Results for crystals that contain copper: longitudinal speed of sound, Young's modulus, mean nearest-neighbour distance and Debye temperature

Using UPET at the PET-MAD-S 1.6 level, we calculated the longitudinal speed of sound, Young's modulus, mean nearest-neighbour distance and Debye temperature of 11 crystals that contain copper. The results are tabulated below. The calculations cannot confirm that all of these crystals can be made. Some have so far been described only on paper.

```
crystal             longitudinal speed of sound (km/s)  Young's modulus (GPa)  mean nearest-neighbour distance (Å)  elastic Debye temperature (K)
CuAu3Bi4 (P2/m)                                    2.9                   52.3                                 2.82                         141.72
In8CuAu (C222)                                     2.8                   27.8                                 2.75                         128.27
CaCuAs (P-62m)                                     4.8                  100.2                                 2.74                         344.37
Al3Cu4Ag3 (P3m1)                                   4.7                  113.0                                 2.63                         325.22
TiCu2HgTe4 (I-42m)                                 3.3                   35.1                                 2.62                         154.69
Cu4I3Br (P-43m)                                    3.4                   39.0                                 2.53                         179.34
Cu2HgSiTe3Se (Cc)                                  3.3                   41.6                                 2.50                         174.50
InCuSeS (Pm)                                       4.2                   61.4                                 2.38                         245.82
Cu3AgSb4S8 (Pm)                                    3.7                   54.5                                 2.36                         245.92
Ga2Cu2TeS3 (C2)                                    4.7                   80.8                                 2.34                         303.66
Cu2GeS3 (Cm)                                       4.9                   66.7                                 2.24                         299.24
```

Of the crystals listed, Cu2GeS3 has the highest longitudinal speed of sound (4.9 km/s) and In8CuAu the lowest (2.8 km/s). There is a broad tendency for a higher Debye temperature to go with a higher longitudinal speed of sound.

The tendency does not hold for Al3Cu4Ag3 and Cu2GeS3. The Debye temperature is 325.22 K for Al3Cu4Ag3 and 299.24 K for Cu2GeS3, while the longitudinal speed of sound is 4.7 km/s and 4.9 km/s respectively, so the longitudinal speed of sound of Al3Cu4Ag3 is lower. Averaged over the 4 crystals that contain sulfur, the longitudinal speed of sound is 4.4 km/s. The remaining crystals average 3.6 km/s.